### Crystals that contain iridium compared by bulk modulus and minimum optical phonon frequency

Below are bulk modulus and minimum optical phonon frequency of 9 crystals that contain iridium, calculated with PBE using GPAW. Mean atomic masses are from the formulas, not from the runs.

```
crystal        structure  bulk modulus (GPa)  min. optical phonon at Γ (cm⁻¹)  mean atomic mass (u)
IrMoSi      half-Heusler              216.84                              237                   105
CuIr              P4/mmm              226.76                              155                   128
PdIr              P4/mmm              256.02                              150                   149
ZnRhIrGe           F-43m              199.67                              142                   108
Co3IrSi4              R3              225.83                              135                    60
ZrIr3         Cu3Au type              270.83                              133                   167
HfIr3         Cu3Au type              279.83                              127                   189
TaIr3         Cu3Au type              325.52                              124                   189
Co3IrSi3Ge            R3              210.46                              123                    66
```

Where the bulk modulus is higher, the mean atomic mass is mostly higher as well. Co3IrSi4 and ZnRhIrGe go against this: Co3IrSi4 has the higher bulk modulus (225.83 GPa vs 199.67 GPa), yet its mean atomic mass is lower (60 u vs 108 u). At 325.52 GPa, the bulk modulus of TaIr3 is the highest here. The bulk modulus of ZnRhIrGe, 199.67 GPa, is the lowest. For the 3 entries that contain silicon, the bulk modulus averages 217.71 GPa. The remaining ones average 259.77 GPa. The bulk modulus of CuIr and Co3IrSi4 is nearly the same, 226.76 GPa vs 225.83 GPa, while the mean atomic mass is 128 u vs 60 u.